In this round I calculated formation energy and mean nearest-neighbour distance for 11 crystals that contain copper using Quantum ESPRESSO with PBEsol, and I list the values here.

```
crystal,formation energy (eV/atom),mean nearest-neighbour distance (Å)
Ta2CuHgO6 (R32),-1.929,2.05
GaInCu2W4O16 (C2),-1.863,1.89
AlCuBrN (I2_12_12_1),-0.576,2.02
AlNiCu (I4mm),-0.346,2.45
Al3Cu3Ir2 (P3m1),-0.344,2.46
LiCuAg2Se2 (P-6m2),-0.259,2.66
InCuI4 (R-3m),-0.259,2.88
HfCu (CsCl type),-0.105,2.76
Li6ZnCu (P-6m2),-0.004,2.71
Fe2CoCu (Cmmm),0.088,2.49
CrCuTe2 (P4/mmm),0.089,2.75
```

On the whole, a higher formation energy is mostly found in the crystals whose mean nearest-neighbour distance is larger. I note an exception in InCuI4 compared with Fe2CoCu: its mean nearest-neighbour distance is larger (2.88 Å versus 2.49 Å), while its formation energy is lower (-0.259 eV/atom versus 0.088 eV/atom). I compared Ta2CuHgO6 and AlCuBrN, whose mean nearest-neighbour distance is almost the same at 2.05 Å and 2.02 Å. Their formation energy, however, is clearly different, -1.929 eV/atom for the first and -0.576 eV/atom for the second. I find the largest mean nearest-neighbour distance for InCuI4, at 2.88 Å, and the smallest mean nearest-neighbour distance for GaInCu2W4O16, at 1.89 Å.